## Calculated change in volume per atom and distance to the site's neighbours for point defects in crystals that contain scandium

This table reports calculated change in volume per atom and distance to the site's neighbours for 7 point defects in crystals that contain scandium. The calculations used PBEsol in VASP 6.6.1.

```
crystal  crystal structure                                           defect  change in volume (%)  mean distance to neighbours (Å)
ScAl             CsCl type                       Ta-doped, cell of 32 atoms                -1.054                             2.84
ScPd3           Cu3Au type                       Al-doped, cell of 32 atoms                -0.034                             2.78
ScCo2Sn            Heusler                       Ta-doped, cell of 32 atoms                 0.031                             2.58
ScNi                P4/mmm  6.25% Pt, +3% biaxial strain in the (001) plane                 0.429                             2.94
ScIn3N4              P-43m                        C-doped, cell of 32 atoms                 0.635                             2.19
ScAl2          cubic Laves                        Y-doped, cell of 24 atoms                 1.489                             3.19
Sc3AlN4               Cmmm                                            25% C                 3.205                             2.24
```

In this set, distance to the site's neighbours and change in volume per atom do not appear to be related in any clear way. The smallest change in volume per atom in the table is that of Ta-doped ScAl (-1.054 %), and the largest change in volume per atom is that of Sc3AlN4 with 25% C (3.205 %).